The following table gives the band gaps for 10 crystals that contain silver. The values are results of GLLB-SC calculations run in GPAW. Structural relaxation had been performed separately, with PBEsol, before the values reported here were computed. The column for mean atomic mass requires no calculation, since it is determined by the chemical formula.

```
crystal,band gap (eV),mean atomic mass (u)
GaAgTe2 (I-42d),0.82,108.20
Cs2AgSbBr6 (Fm-3m),1.50,97.49
CuAgBr2 (R3m),2.03,82.81
K4AgAuSbAs (Cm),2.47,82.24
AlAgO2 (R-3m),2.67,41.71
Rb2AgSb (Cmcm),2.75,100.14
AgCl (wurtzite),2.96,71.66
Li3AgCl4 (Pm-3m),3.17,33.81
LiNb2AgO6 (R32),3.46,39.66
RbAgO (I4/mmm),3.70,69.78
```

The mean atomic mass and the band gap show a broad tendency to run in opposite directions. Crystals with a higher mean atomic mass mostly have a smaller band gap. Against this tendency, Rb2AgSb has a higher mean atomic mass than CuAgBr2 (100.14 u and 82.81 u) but a larger band gap (2.75 eV and 2.03 eV). The crystals RbAgO and GaAgTe2 mark the two ends of the range in band gap, with 3.70 eV and 0.82 eV, respectively.